All values in this table were calculated with PET-MAD-S 1.6, using UPET. It covers the elastic constant C13 and volume per atom of 9 crystals that contain lithium.

```
crystal             C13 (GPa)  volume per atom (Å³)
LiCu4Bi2P (P4/mmm)       40.7                 21.07
Li8SnO6 (P6_3cm)         44.9                  9.86
Li4AgI5 (I4/mmm)         15.8                 27.34
Li7Au2N3 (R-3m)          17.1                 11.54
LiInS2 (P3m1)            19.5                 22.86
Ca4Li2CdHg (R-3m)        11.7                 28.02
LiPTe2 (R3m)              8.7                 29.82
Li6WGeS8 (P-42m)          2.5                 26.75
Li4AgBr5 (R-3m)          19.5                 21.28
```

As a rule, where the volume per atom was larger, the elastic constant C13 was lower. Against the tendency, Ca4Li2CdHg shows a larger volume per atom than Li6WGeS8 (28.02 Å³ vs. 26.75 Å³), while its elastic constant C13 is higher (11.7 GPa vs. 2.5 GPa). The largest volume per atom in the table belonged to LiPTe2, at 29.82 Å³, and the smallest to Li8SnO6, at 9.86 Å³. These calculations did not establish whether every crystal listed could be made. Some of them existed only on paper.